### Computed values for crystals that contain scandium: effective hole mass and band gap

Calculations with LDA in CP2K 2026.2 gave the effective hole mass and band gap of 11 crystals that contain scandium. The table below shows the results. Before the calculations, all structures were relaxed with PBE. The column for mean atomic mass is taken from the formula of each crystal. It is not a calculated result.

| crystal | hole mass (mₑ) | mean atomic mass (u) | band gap (eV) |
|---|---|---|---|
| YSc2In2N5 (R3m) | 0.409 | 48 | 1.135 |
| LaYSc2O6 (P-3m1) | 1.506 | 41 | 3.075 |
| ScGa2N3 (P6_3mc) | 0.613 | 38 | 2.026 |
| YSc2N3 (Cmcm) | 0.341 | 37 | 0.417 |
| Sc4InN5 (I4/m) | 0.431 | 36 | 0.901 |
| ScAlGa2N4 (Cmm2) | 0.447 | 33 | 1.296 |
| ScGa2BN4 (Pm) | 0.465 | 31 | 2.244 |
| ScCrO3 (R32) | 3.072 | 29 | 1.105 |
| YScAl2O6 (P-3m1) | 1.158 | 28 | 3.723 |
| KScTi2O6 (Amm2) | 1.689 | 28 | 2.421 |
| Sc2AlN3 (Immm) | 0.388 | 26 | 0.387 |

The table shows a tendency. The larger the band gap, the larger the effective hole mass, in most cases. The tendency does not hold for ScGa2BN4 and ScCrO3. The band gap of ScGa2BN4 is larger: 2.244 eV against 1.105 eV. But its effective hole mass is smaller: 0.465 mₑ against 3.072 mₑ.